# Data set: volume per atom and band gap of crystals of space group P-3m1 that contain selenium

For each of 6 crystals of space group P-3m1 that contain selenium, the file records the volume per atom and band gap as calculated with r2SCAN using VASP.

```
crystal,volume per atom (Å³),band gap (eV)
CsAu3Se2,31.5,2.27
Al2GaInSe6,24.2,0.00
Zn3TeSe2,20.3,0.00
Ge3SeS2,20.4,0.00
Sc2GaInSe6,26.1,0.00
Cd4Hg2Se3S3,22.0,0.00
```

On the whole, volume per atom and band gap rise together: where the volume per atom is larger, the band gap tends to be larger as well. Of the crystals listed, Zn3TeSe2 has the smallest volume per atom (20.3 Å³) and CsAu3Se2 the largest (31.5 Å³).